### Density of states near the Fermi level, elastic constant C12, shear modulus and volume per atom for a set of crystals of two elements

This data set holds 10 crystals of two elements with their density of states near the Fermi level, elastic constant C12, shear modulus and volume per atom, all calculated with WC using SIESTA 5.4.2.

| crystal | structure | DOS within 0.2 eV of the Fermi level (states/eV per atom) | C12 (GPa) | shear modulus (GPa) | volume per atom (Å³) |
|---|---|---|---|---|---|
| Li2Lu | cubic Laves | 0.809 | 19 | 14.5 | 21.613 |
| Cd2Rh | P4/mmm | 0.340 | 35 | 48.6 | 20.465 |
| FeRh | CsCl type | 0.969 | 187 | 86.6 | 13.207 |
| TaFe3 | Fm-3m | 0.506 | 193 | 86.7 | 12.472 |
| TiGa | P4/mmm | 0.705 | 66 | 72.8 | 15.289 |
| ZrN | WC type | 0.749 | 157 | 127.1 | 12.192 |
| NbH2 | fluorite | 0.323 | 144 | 85.3 | 7.750 |
| YAg | CsCl type | 0.633 | 67 | 32.5 | 22.812 |
| VH2 | fluorite | 0.457 | 133 | 100.6 | 6.065 |
| ZrAs | P6_3/mmc | 0.307 | 90 | 71.7 | 20.082 |

- The elastic constant C12 ranged from 19 GPa for Li2Lu to 193 GPa for TaFe3.
- A higher shear modulus tended to go with a higher elastic constant C12 in this table.
- ZrN and TaFe3 did not fit this. The shear modulus of ZrN was higher (127.1 GPa against 86.7 GPa), but its elastic constant C12, 157 GPa, was lower than the 193 GPa of TaFe3.